Using GPAW at the PBE+D3(BJ) level, we have calculated the interlayer binding energy, mean nearest-neighbour distance and work function of 9 sheets that contain tellurium, and the table below sets them side by side.

| crystal | form | binding energy of the two layers (J/m²) | mean nearest-neighbour distance (Å) | work function (eV) |
|---|---|---|---|---|
| HfTe2 | turned 180°, Te over Hf | 0.4513 | 2.875 | 4.758 |
| In2Te3 | turned 180°, Te over Te | 0.2205 | 2.922 | 5.305 |
| B2TeS2 | turned 180°, S over B | 0.4120 | 2.044 | 3.668 |
| Ge2P2Te | turned 180°, P over P | 1.2299 | 2.384 | 4.875 |
| ZrTe2 | parallel, Te over Zr | 0.4456 | 2.888 | 4.865 |
| TiTe2 | parallel, Te over Ti | 0.5111 | 2.752 | 4.787 |
| VTe2 | parallel, Te over a deeper Te | 0.5889 | 2.673 | 4.574 |
| PtTe2 | turned 180°, Te over Pt | 0.6464 | 2.688 | 4.250 |
| SnTe2 | parallel, Te over a deeper Te | 0.4667 | 2.975 | 4.927 |

The table suggests that the mean nearest-neighbour distance generally follows the work function: crystals whose work function is larger mostly have a mean nearest-neighbour distance that is larger too. Looking closely, Ge2P2Te and HfTe2 do not fit the pattern. The work function is 4.875 eV for Ge2P2Te and 4.758 eV for HfTe2, while the mean nearest-neighbour distance is 2.384 Å for Ge2P2Te and 2.875 Å for HfTe2, so the mean nearest-neighbour distance of Ge2P2Te is smaller. The work function is largest for In2Te3, where it reaches 5.305 eV, and smallest for B2TeS2, where it comes to 3.668 eV. Compare Ge2P2Te with ZrTe2: their work function is almost the same, 4.875 eV against 4.865 eV, while their mean nearest-neighbour distance stands well apart, 2.384 Å against 2.888 Å.